### Point defects in crystals that contain zinc: outward shift of the neighbours, maximum shift of a host atom and defect formation energy

The following table presents calculated values of the outward shift of the neighbours, maximum shift of a host atom and defect formation energy for 9 point defects in crystals that contain zinc. The calculations were performed in the unnamed code with PBEsol.

| crystal | crystal structure | defect | mean outward shift of neighbours (Å) | max. shift of a host atom (Å) | defect formation energy (eV) |
|---|---|---|---|---|---|
| MgZn2Te3 | Imm2 | Te vacancy (next to 2 Mg and 2 Zn), cell of 29 atoms | -0.3 | 0.87 | 3.0 |
| Zn5Se2S3 | R3m | S vacancy (site 2 of 3), cell of 29 atoms | -0.2 | 0.52 | 3.8 |
| Zn3Ga2Se6 | R3 | Ga vacancy (site 2 of 2), cell of 43 atoms | -0.2 | 0.25 | 4.1 |
| ZnCdTeSe | Cm | Cd-on-Te antisite (site 2 of 3), cell of 24 atoms | -0.1 | 0.82 | 2.6 |
| Mg3Zn2O5 | R-3m | Mg-on-Zn antisite, cell of 40 atoms | 0.0 | 0.02 | -2.9 |
| ZnAgPt2 | Pmmm | Zn-on-Pt antisite, +1% biaxial strain in the (100) plane, cell of 32 atoms | 0.0 | 0.26 | -0.5 |
| MgZn3O4 | Cm | Zn vacancy (site 3 of 3), −2.4% biaxial strain in the (11-20) plane, cell of 31 atoms | 0.1 | 0.15 | 5.6 |
| MgZn2O3 | I-4m2 | Mg vacancy, −2.4% biaxial strain in the (001) plane, cell of 29 atoms | 0.2 | 0.17 | 8.0 |
| Zn3Hg2S5 | R3m | Hg-on-Zn antisite (site 3 of 3), cell of 30 atoms | 0.2 | 0.18 | 1.2 |

A tendency can be observed for the outward shift of the neighbours to be smaller in crystals whose maximum shift of a host atom is larger, though not without exceptions. Compared with the Mg-on-Zn antisite in Mg3Zn2O5, the Hg-on-Zn antisite in Zn3Hg2S5 has the larger maximum shift of a host atom (0.18 Å against 0.02 Å) and nevertheless the larger outward shift of the neighbours (0.2 Å against 0.0 Å), contrary to the tendency. The mean maximum shift of a host atom is 0.11 Å for the 3 crystals that contain oxygen and 0.48 Å for those that do not. Among these crystals, the maximum shift of a host atom is largest for the Te vacancy in MgZn2Te3 (0.87 Å) and smallest for the Mg-on-Zn antisite in Mg3Zn2O5 (0.02 Å). Each defect is taken to be neutral, and its energy is calculated for the exchange of atoms with the pure elements.